Minimum direct gaps of crystals of space group Cm

The table summarizes the minimum direct gaps computed for 18 crystals of space group Cm, using the optB88-vdW method as implemented in CP2K 2026.2. The geometries used here were obtained from an earlier relaxation with PBE+D3(BJ). Mean atomic masses were obtained from the formulae rather than from the calculations.

| crystal | mean atomic mass (u) | minimum direct gap (eV) |
|---|---|---|
| Sn5Se3S7 | 70.33 | 0.99 |
| WMo2Se3S3 | 78.76 | 1.35 |
| W4Te3Se5 | 126.08 | 1.01 |
| W4Te3S5 | 106.54 | 1.00 |
| Al2BAsN4 | 24.47 | 1.88 |
| WMo2S6 | 63.12 | 1.32 |
| WSeS | 98.29 | 1.41 |
| W2MoS6 | 72.89 | 1.42 |
| Al2GaBN4 | 23.82 | 3.07 |
| WMo2Se4S2 | 83.97 | 1.21 |
| ScAl2BN4 | 20.72 | 2.08 |
| In3Se2S | 89.08 | 0.36 |
| W4Se7S | 110.02 | 1.21 |
| WTeS | 114.50 | 1.39 |
| ZrHf3N4Cl4 | 68.71 | 2.46 |
| WMoSe2S2 | 83.64 | 1.44 |
| W2Se3S | 106.11 | 1.32 |
| Bi2Sb2Te4SeS | 128.29 | 0.34 |

In most cases, the mean atomic mass is lower where the minimum direct gap is larger. One counterexample is found in WTeS, whose minimum direct gap is larger than that of Sn5Se3S7 (1.39 eV against 0.99 eV) while its mean atomic mass is higher (114.50 u against 70.33 u). WMoSe2S2 and WMo2S6 do not follow the tendency either. With 1.44 eV against 1.32 eV, the minimum direct gap of WMoSe2S2 is larger, but its mean atomic mass is higher (83.64 u against 63.12 u). The upper end of the minimum direct gap range is occupied by Al2GaBN4 (3.07 eV) and the lower end by Bi2Sb2Te4SeS (0.34 eV).